Table of change in volume per atom, substitution energy and distance to the site's neighbours for gallium-doped crystals

For 11 gallium-doped crystals, the change in volume per atom, substitution energy and distance to the site's neighbours listed here were obtained from calculations with PBEsol, carried out in the unnamed code.

```
crystal      crystal structure                                                                defect  change in volume (%)  substitution energy (eV)  mean distance to neighbours (Å)
AlSi2O6                   C222                                            Ga-doped, cell of 36 atoms                  0.64                     3.212                           1.8119
LiAlO2                P4_12_12                                            Ga-doped, cell of 32 atoms                  0.88                     2.839                           1.8432
CoNiSi2                 Pmc2_1                                            Ga-doped, cell of 32 atoms                  0.57                     0.812                           2.4676
Si2Ge                    P-3m1  Ga-doped, −1.2% biaxial strain in the (0001) plane, cell of 54 atoms                  0.22                     0.290                           2.3736
CuAgHgSiSe4                I-4                                            Ga-doped, cell of 32 atoms                 −0.57                    −0.067                           2.5900
Ti3Pb2O8                  C2/m                                            Ga-doped, cell of 26 atoms                  0.04                     0.323                           1.8556
Al2Ni12BiSb               Fmm2                                            Ga-doped, cell of 32 atoms                  0.05                     0.452                           2.5507
Si2Sn                       Cm                                            Ga-doped, cell of 36 atoms                 −1.35                    −0.164                           2.4606
TiTaAl2                 P4/mmm                                            Ga-doped, cell of 32 atoms                 −0.22                    −0.070                           2.8233
PbO2                      Pa-3                                            Ga-doped, cell of 24 atoms                 −3.28                    −0.322                           2.0427
MgCu2SiS4               Pmn2_1                                            Ga-doped, cell of 32 atoms                  1.07                     0.493                           2.2672
```

The values of substitution energy lie between −0.322 eV, found for Ga-doped PbO2, and 3.212 eV, found for Ga-doped AlSi2O6. As a rule, the change in volume per atom and the substitution energy rise together in this table, although individual crystals may depart from this. An exception is found in Ga-doped MgCu2SiS4 and Ga-doped AlSi2O6. The change in volume per atom of Ga-doped MgCu2SiS4 is larger (1.07 % against 0.64 %), but its substitution energy, at 0.493 eV, is lower than that of Ga-doped AlSi2O6, at 3.212 eV. The energies given here are for neutral defects and assume exchange of atoms with the pure elements.